## Table of gap between filled and empty levels and maximum atomic spin moment for point defects in crystals that contain cadmium

Each row is one of 9 point defects in crystals that contain cadmium. The columns hold gap between filled and empty levels and maximum atomic spin moment. The values come from HSEsol calculations run in VASP 6.6.1. The structures used here come from an earlier relaxation with PBE.

```
crystal     crystal structure                                                             defect  gap between filled and empty levels (eV)  max. spin moment of an atom (μB)
CdSe              zinc blende                                         Ag-doped, cell of 32 atoms                                     0.000                             0.097
CdHgSeS                   R3m                                       Hg vacancy, cell of 27 atoms                                     0.061                             0.116
ZnCdSeS                  P3m1  N-doped, −1% biaxial strain in the (0001) plane, cell of 36 atoms                                     0.092                             0.187
CdZnS2                   P3m1                                       Cd vacancy, cell of 35 atoms                                     0.192                             0.282
Zn3CdO4                  P3m1                         Zn vacancy (site 1 of 3), cell of 31 atoms                                     0.217                             0.416
CdCl2                       –                                Cd vacancy, sheet, cell of 35 atoms                                     0.229                             0.214
Sc2CdS4                   I-4                                         Pb-doped, cell of 35 atoms                                     0.761                             0.123
MgCdS2                   P3m1                                         Cu-doped, cell of 36 atoms                                     1.037                             0.504
MgZn3Cd2O6               C222                         Zn vacancy (site 2 of 2), cell of 23 atoms                                     1.063                             0.445
```

Where the gap between filled and empty levels is larger, the maximum atomic spin moment is usually larger too. Pb-doped Sc2CdS4 and the Cd vacancy in CdZnS2 are one exception to this. The gap between filled and empty levels of Pb-doped Sc2CdS4 is larger (0.761 eV against 0.192 eV). Its maximum atomic spin moment is smaller (0.123 μB against 0.282 μB).

The gap between filled and empty levels ranges from 0.000 eV for Ag-doped CdSe to 1.063 eV for the Zn vacancy in MgZn3Cd2O6. For the 3 crystals that contain selenium, the gap between filled and empty levels averages 0.051 eV. For all others it averages 0.583 eV.